# Computed substitution energy, density of states near the Fermi level and distance to the site's neighbours of tungsten-doped crystals that contain nitrogen

We report the substitution energy, density of states near the Fermi level and distance to the site's neighbours of 8 tungsten-doped crystals that contain nitrogen. All values were obtained from PBEsol calculations performed with VASP.

```json
[
  {"crystal": "TiMoN2", "crystal structure": "P-6", "defect": "W-doped, cell of 36 atoms", "substitution energy (eV)": 0.11, "DOS within 0.4 eV of the Fermi level (states/eV per atom)": 0.29, "mean distance to neighbours (Å)": 2.10},
  {"crystal": "MoN", "crystal structure": "P6_3/mmc", "defect": "W-doped, −0.8% biaxial strain in the (0001) plane, cell of 32 atoms", "substitution energy (eV)": 0.24, "DOS within 0.4 eV of the Fermi level (states/eV per atom)": 0.40, "mean distance to neighbours (Å)": 2.11},
  {"crystal": "Ti2Nb2CN3", "crystal structure": "I4/mmm", "defect": "W-doped, cell of 32 atoms", "substitution energy (eV)": 1.89, "DOS within 0.4 eV of the Fermi level (states/eV per atom)": 0.44, "mean distance to neighbours (Å)": 2.14},
  {"crystal": "Hf4CN", "crystal structure": "Cmmm", "defect": "W-doped, cell of 24 atoms", "substitution energy (eV)": 0.93, "DOS within 0.4 eV of the Fermi level (states/eV per atom)": 0.45, "mean distance to neighbours (Å)": 2.15},
  {"crystal": "TaNb2N3", "crystal structure": "Amm2", "defect": "W-doped, cell of 30 atoms", "substitution energy (eV)": 1.54, "DOS within 0.4 eV of the Fermi level (states/eV per atom)": 0.09, "mean distance to neighbours (Å)": 2.19},
  {"crystal": "TaNbCN", "crystal structure": "Amm2", "defect": "W-doped, cell of 24 atoms", "substitution energy (eV)": 1.95, "DOS within 0.4 eV of the Fermi level (states/eV per atom)": 0.36, "mean distance to neighbours (Å)": 2.19},
  {"crystal": "Nb3CN2", "crystal structure": "P-6m2", "defect": "W-doped, cell of 24 atoms", "substitution energy (eV)": 0.50, "DOS within 0.4 eV of the Fermi level (states/eV per atom)": 0.34, "mean distance to neighbours (Å)": 2.20},
  {"crystal": "Zr3HfN4", "crystal structure": "R-3m", "defect": "W-doped, cell of 32 atoms", "substitution energy (eV)": 3.81, "DOS within 0.4 eV of the Fermi level (states/eV per atom)": 0.31, "mean distance to neighbours (Å)": 2.23}
]
```

A larger distance to the site's neighbours is, for the most part, accompanied by a higher substitution energy. One departure from the trend concerns W-doped Nb3CN2 and W-doped Ti2Nb2CN3: the distance to the site's neighbours of W-doped Nb3CN2 is larger (2.20 Å versus 2.14 Å), yet its substitution energy (0.50 eV) is lower than that of W-doped Ti2Nb2CN3 (1.89 eV). The substitution energy ranges from 0.11 eV for W-doped TiMoN2 to 3.81 eV for W-doped Zr3HfN4. Only neutral defects are treated, and the energies are referenced to the pure elements as the source and sink of exchanged atoms.